# Young's modulus, transverse speed of sound and volume per atom of crystals of space group Pmm2 that contain nitrogen

Calculated values of Young's modulus, transverse speed of sound and volume per atom for 12 crystals of space group Pmm2 that contain nitrogen follow. Method: MACE-MPA-0, program: MACE 0.3.16.

| crystal | Young's modulus (GPa) | transverse speed of sound (km/s) | volume per atom (Å³) |
|---|---|---|---|
| CrMo7N8 | 521.66 | 4.778 | 9.75 |
| TiNbN2 | 375.64 | 4.605 | 10.37 |
| Zr3HfC2N2 | 424.20 | 4.548 | 12.54 |
| TaNb3N4 | 396.77 | 3.945 | 10.86 |
| HfNb2VN4 | 340.82 | 3.788 | 10.51 |
| HfTi2NbN4 | 304.55 | 3.739 | 10.50 |
| TiNbCN | 236.97 | 3.703 | 10.87 |
| ZrHf2NbN4 | 289.91 | 3.218 | 11.69 |
| GaIn5N6 | 135.94 | 2.813 | 15.35 |
| Hf2SN | 224.27 | 2.761 | 14.75 |
| Al3Ga3As5N | 79.95 | 2.625 | 21.32 |
| In4SbAsN2 | 45.99 | 1.638 | 22.96 |

Of all entries, In4SbAsN2 reaches the largest volume per atom (22.96 Å³), while CrMo7N8 has the smallest (9.75 Å³). Crystals with a higher transverse speed of sound mostly have a smaller volume per atom. Zr3HfC2N2 and HfTi2NbN4 go against this: Zr3HfC2N2 has the higher transverse speed of sound (4.548 km/s against 3.739 km/s), yet its volume per atom is larger, 12.54 Å³ against 10.50 Å³. The 6 crystals that contain niobium have a mean volume per atom of 10.80 Å³, the others one of 16.11 Å³. These results say nothing about whether each crystal can be made. Some exist only on paper so far.